The Poisson's ratio and minimum optical phonon frequency tabulated here were calculated for 12 crystals that contain titanium. The calculations used PET-OMAD-S and were run in UPET. Mean atomic masses are included for reference. They are fixed by the composition and do not come from the calculations.

```
crystal	structure	Poisson's ratio	min. optical phonon at Γ (cm⁻¹)	mean atomic mass (u)
TiTaAl2Ru4	R-3m	0.2777	130.7	85.9
Hf2TiN3	P-3m1	0.2483	109.3	74.5
LiTiAg2	Heusler	0.3560	103.5	67.6
ZrTiMo2Si4	Pmm2	0.3086	25.5	55.4
Ti2Al5W	P4/mmm	0.2677	124.4	51.8
TiVSi2Ge2	F222	0.1978	130.1	50.0
TiAlCu	I4mm	0.2884	179.5	46.1
TiMoN2	P-3m1	0.2441	202.7	43.0
Ti2Mo2CN3	R3m	0.2936	115.8	42.7
Ti2NbCN2	I4mm	0.2452	178.2	38.1
Ti2SiC	Imm2	0.2330	266.6	34.0
TiB	Pnma	0.1607	253.5	29.3
```

The minimum optical phonon frequency ranges from 25.5 cm⁻¹ for ZrTiMo2Si4 up to 266.6 cm⁻¹ for Ti2SiC. On balance, a higher Poisson's ratio goes with a lower minimum optical phonon frequency in this set. An exception is TiAlCu compared with Hf2TiN3: although the Poisson's ratio of TiAlCu is higher (0.2884 against 0.2483), its minimum optical phonon frequency is higher (179.5 cm⁻¹ against 109.3 cm⁻¹).